### Table of elastic constant C11, formation energy and Poisson's ratio for crystals that contain boron

The table listed the elastic constant C11, formation energy and Poisson's ratio of 11 crystals that contain boron, calculated with MACE-MPA-0 in MACE.

```
crystal           C11 (GPa)  formation energy (eV/atom)  Poisson's ratio
MgB2 (P6/mmm)           396                      −0.145            0.215
B2SeC (I-42d)           310                       0.100            0.244
NbVBC (R3m)             473                      −0.502            0.251
MgHfB2O6 (R-3)          308                      −3.015            0.255
ErCoCuB2 (I-4m2)        279                      −0.350            0.261
Ga3BP2N2 (P-4m2)        160                      −0.239            0.265
Hf8B3NO4 (R-3m)         280                      −1.820            0.279
CoNiB2 (P4/mmm)         532                      −0.101            0.337
In3B2As3P2 (R3m)        105                       0.137            0.350
InBP2 (R3m)              84                       0.160            0.358
AgSnBO4 (I-4)           125                      −1.583            0.390
```

AgSnBO4 showed the highest Poisson's ratio in the table (0.390), while the lowest Poisson's ratio, 0.215, was found for MgB2. A higher elastic constant C11 mostly went together with a lower Poisson's ratio. Not every crystal followed this tendency. CoNiB2, with an elastic constant C11 of 532 GPa, had a higher elastic constant C11 than MgHfB2O6 (308 GPa), yet its Poisson's ratio of 0.337 was higher than the 0.255 of MgHfB2O6.

Whether every one of these crystals can be made was not shown by these calculations. Some of them exist only on paper.